For 14 crystals that contain indium, the shear modulus, longitudinal speed of sound and formation energy were calculated with MACE-MPA-0, using MACE, and are collected in the table below.

```json
[
  {"crystal": "InSn3 (I-42d)", "shear modulus (GPa)": 7.96, "longitudinal speed of sound (km/s)": 2.683, "formation energy (eV/atom)": 0.030},
  {"crystal": "In2Ag2Te3Se (Fmm2)", "shear modulus (GPa)": 11.33, "longitudinal speed of sound (km/s)": 3.040, "formation energy (eV/atom)": -0.344},
  {"crystal": "LaIn6 (P4/nbm)", "shear modulus (GPa)": 12.23, "longitudinal speed of sound (km/s)": 2.984, "formation energy (eV/atom)": -0.225},
  {"crystal": "AlInSe3 (R32)", "shear modulus (GPa)": 18.62, "longitudinal speed of sound (km/s)": 4.027, "formation energy (eV/atom)": -0.583},
  {"crystal": "In4SbAsP2 (P-4m2)", "shear modulus (GPa)": 21.40, "longitudinal speed of sound (km/s)": 4.060, "formation energy (eV/atom)": -0.187},
  {"crystal": "Mn2In8NiCu (P422)", "shear modulus (GPa)": 24.99, "longitudinal speed of sound (km/s)": 3.390, "formation energy (eV/atom)": 0.013},
  {"crystal": "Ga3In5Ni4 (P-43m)", "shear modulus (GPa)": 28.37, "longitudinal speed of sound (km/s)": 3.893, "formation energy (eV/atom)": -0.164},
  {"crystal": "In2GeSnO7 (Cm)", "shear modulus (GPa)": 41.17, "longitudinal speed of sound (km/s)": 5.222, "formation energy (eV/atom)": -1.730},
  {"crystal": "AlInNi2 (P4/mmm)", "shear modulus (GPa)": 47.25, "longitudinal speed of sound (km/s)": 5.186, "formation energy (eV/atom)": -0.289},
  {"crystal": "Y3InO6 (Pc)", "shear modulus (GPa)": 56.86, "longitudinal speed of sound (km/s)": 6.191, "formation energy (eV/atom)": -3.147},
  {"crystal": "AlIn3O6 (R-3)", "shear modulus (GPa)": 67.94, "longitudinal speed of sound (km/s)": 6.328, "formation energy (eV/atom)": -2.017},
  {"crystal": "Sc3InO6 (Pc)", "shear modulus (GPa)": 77.79, "longitudinal speed of sound (km/s)": 7.455, "formation energy (eV/atom)": -3.141},
  {"crystal": "LuAl2InO6 (R3)", "shear modulus (GPa)": 88.69, "longitudinal speed of sound (km/s)": 6.276, "formation energy (eV/atom)": -2.924},
  {"crystal": "ScAl6Ga4InN12 (P1)", "shear modulus (GPa)": 92.84, "longitudinal speed of sound (km/s)": 7.954, "formation energy (eV/atom)": -1.018}
]
```

Crystals with a higher formation energy tend to have a lower longitudinal speed of sound, though not without exception. Not every pair follows the tendency. ScAl6Ga4InN12 has the higher formation energy (-1.018 eV/atom, compared with -3.147 eV/atom for Y3InO6), yet its longitudinal speed of sound is higher (7.954 km/s, compared with 6.191 km/s). Averaged over the 5 crystals that contain oxygen, the formation energy comes to -2.592 eV/atom, compared with -0.307 eV/atom for the rest.